Below are 8 sheets that contain iodine with their electron affinity and minimum direct gap. All values come from r2SCAN+rVV10 calculations run in VASP 6.6.1. Structure relaxation was done earlier, with r2SCAN+D3(BJ).

| crystal | form | electron affinity (eV) | minimum direct gap (eV) |
|---|---|---|---|
| LaIO | single layer | 2.95 | 3.94 |
| MgZnI4 | single layer | 4.05 | 2.78 |
| PbI2 | 3 layers | 3.80 | 2.74 |
| SbAsI6 | single layer | 3.96 | 2.34 |
| InTeI | single layer | 4.43 | 1.87 |
| ZrIN | 2 layers | 4.44 | 1.71 |
| ThTe2I2 | 2 layers | 4.29 | 1.40 |
| SnPbI6 | 2 layers | 5.35 | 1.12 |

Crystals with a larger minimum direct gap mostly have a smaller electron affinity. MgZnI4 goes against this tendency. Its minimum direct gap is larger than that of PbI2 (2.78 eV against 2.74 eV), yet its electron affinity is larger (4.05 eV against 3.80 eV). Of all entries, LaIO reaches the largest minimum direct gap with 3.94 eV, while SnPbI6 stays at 1.12 eV, the smallest value listed.